## Computed minimum direct gap, electron affinity, mean nearest-neighbour distance and ionisation energy of films that contain gallium

The table lists the minimum direct gap, electron affinity, mean nearest-neighbour distance and ionisation energy of 8 films that contain gallium, calculated at the PBE level with VASP 6.6.1.

<table>
<tr><th>crystal</th><th>crystal structure</th><th>film</th><th>minimum direct gap (eV)</th><th>electron affinity (eV)</th><th>mean nearest-neighbour distance (Å)</th><th>ionisation energy (eV)</th></tr>
<tr><td>ScAlGaN3(010)</td><td>Imm2</td><td>8.8 Å</td><td>1.917</td><td>2.578</td><td>2.0869</td><td>4.49</td></tr>
<tr><td>GaAuTeS(11-20)</td><td>R3m</td><td>4.3 Å</td><td>1.828</td><td>3.710</td><td>2.3946</td><td>5.54</td></tr>
<tr><td>AlGa2P2N(010)</td><td>–</td><td>7 Å, P at the surface</td><td>1.822</td><td>3.792</td><td>2.0483</td><td>5.53</td></tr>
<tr><td>AlGaPN(11-20)</td><td>P3m1</td><td>5.2 Å</td><td>1.604</td><td>4.054</td><td>2.0003</td><td>5.35</td></tr>
<tr><td>Ga3AsP2(110)</td><td>–</td><td>12 Å, As at the surface</td><td>1.556</td><td>3.959</td><td>2.3754</td><td>5.04</td></tr>
<tr><td>Al2GaAs3(010)</td><td>–</td><td>12 Å, As at the surface</td><td>1.437</td><td>4.082</td><td>2.4682</td><td>5.15</td></tr>
<tr><td>Ga2SbAs(11-20)</td><td>P3m1</td><td>8.4 Å</td><td>1.083</td><td>3.844</td><td>2.5170</td><td>4.93</td></tr>
<tr><td>GaInSb2(11-20)</td><td>R3m</td><td>9.1 Å</td><td>0.755</td><td>3.955</td><td>2.7312</td><td>4.57</td></tr>
</table>

Of all entries, ScAlGaN3(010) shows the largest minimum direct gap, 1.917 eV, whereas the minimum direct gap of GaInSb2(11-20), 0.755 eV, is the smallest. The minimum direct gap generally runs counter to the mean nearest-neighbour distance, being smaller in crystals whose mean nearest-neighbour distance is larger. This tendency is not without exceptions. Although ScAlGaN3(010) has the larger mean nearest-neighbour distance (2.0869 Å against 2.0003 Å for AlGaPN(11-20)), its minimum direct gap of 1.917 eV is larger than that of AlGaPN(11-20), 1.604 eV. Crystals that contain nitrogen, 3 in number, show a mean minimum direct gap of 1.781 eV, whereas the others show a mean of 1.332 eV.